In the table below are the surface energy and mean nearest-neighbour distance of 19 films with (110) faces. These values were not taken from elsewhere but calculated by us with PET-OMAD-S in UPET.

| crystal | crystal structure | film | surface energy (J/m²) | mean nearest-neighbour distance (Å) |
|---|---|---|---|---|
| ZnSe(110) | zinc blende | 10.1 Å | 0.40 | 2.40 |
| Li2S(110) | antifluorite | 10.1 Å | 0.58 | 2.40 |
| TiVSi4(110) | F222 | 6.0 Å | 2.61 | 2.44 |
| TiRu(110) | CsCl type | 10.8 Å | 2.62 | 2.59 |
| LiMg2Ga(110) | Heusler | 6.9 Å | 0.65 | 2.84 |
| TiAlRu2(110) | Heusler | 4.3 Å | 2.54 | 2.48 |
| TaAs2(110) | C2/m | 9.3 Å | 1.49 | 2.59 |
| Li2AgSn(110) | F-43m | 4.7 Å | 0.70 | 2.72 |
| MgZnO2(110) | P4/mmm | 4.2 Å | 0.82 | 2.11 |
| TiNbSi4(110) | F222 | 6.3 Å | 2.53 | 2.46 |
| InN(110) | rock salt | 10.0 Å | 1.65 | 2.25 |
| AlAs(110) | zinc blende | 14.1 Å | 0.79 | 2.44 |
| TaAlCo2(110) | P4/mmm | 3.9 Å | 2.21 | 2.45 |
| GeS2(110) | I-42d | 7.9 Å | 0.57 | 2.16 |
| RhRe(110) | P4/mmm | 5.7 Å | 3.49 | 2.61 |
| LaSe(110) | rock salt | 10.6 Å | 0.70 | 2.97 |
| TiSi(110) | rock salt | 10.7 Å | 2.08 | 2.49 |
| AlCuTe2(110) | I-42d | 4.3 Å | 0.35 | 2.55 |
| InAgS2(110) | I-42d | 8.2 Å | 0.39 | 2.43 |

Of all the entries, RhRe(110) shows the highest surface energy, namely 3.49 J/m², and AlCuTe2(110) the lowest, namely 0.35 J/m². No consistent trend links the surface energy to the mean nearest-neighbour distance across these crystals. The 5 crystals that contain titanium have a mean surface energy of 2.48 J/m², against 1.06 J/m² for the remaining ones. Although the mean nearest-neighbour distance of AlAs(110) (2.44 Å) is very close to that of TaAlCo2(110) (2.45 Å), the two differ clearly in surface energy, with 0.79 J/m² against 2.21 J/m².